Listed in the table are the volume per atom, density and lattice parameter c of 8 crystals of the NiAs type, computed with WC using the GPAW 26.7.0 code. The column with the mean atomic mass follows from the formula alone, not from the calculations.

| crystal | volume per atom (Å³) | density (g/cm³) | c (Å) | mean atomic mass (u) |
|---|---|---|---|---|
| PbTe | 33.784 | 8.228 | 7.847 | 167.40 |
| AgSn | 22.522 | 8.353 | 5.526 | 113.29 |
| BaO | 20.237 | 6.290 | 6.569 | 76.66 |
| AlP | 15.978 | 3.011 | 5.764 | 28.98 |
| ZrN | 11.757 | 7.431 | 5.437 | 52.62 |
| TaN | 10.502 | 15.412 | 5.579 | 97.48 |
| NbN | 10.417 | 8.521 | 5.506 | 53.46 |
| VN | 8.524 | 6.326 | 5.279 | 32.47 |

The volume per atom follows the lattice parameter c fairly well here. In most pairs of crystals, the one with the larger lattice parameter c also has the larger volume per atom. AlP and AgSn are an example that does not fit. Although the lattice parameter c of AlP is larger (5.764 Å, versus 5.526 Å for AgSn), its volume per atom is smaller (15.978 Å³, versus 22.522 Å³). In lattice parameter c, AgSn and TaN hardly differ (5.526 Å and 5.579 Å). In volume per atom, on the other hand, they are clearly different (22.522 Å³ and 10.502 Å³).